I've put the band gap and elastic constant C13 of 6 crystals that contain sulfur into the table below. The figures come from r2SCAN calculations run in VASP.

```
crystal    structure  band gap (eV)  C13 (GPa)
Hf2SN2         P-3m1            1.2      103.0
BeAg2SnS4      I-42m            0.8       55.6
Cd2TeS        P4/mmm            0.0       40.9
Hg2TeS          P3m1            0.0       32.6
TiSF2         P4/mmm            0.3       24.7
TaS4          P4/mcc            0.0       18.8
```

There is a general tendency for the elastic constant C13 to be higher where the band gap is larger. The trend breaks down for TiSF2 and Cd2TeS. Although TiSF2 has the larger band gap of the two (0.3 eV and 0.0 eV), its elastic constant C13 is lower than that of Cd2TeS (24.7 GPa and 40.9 GPa).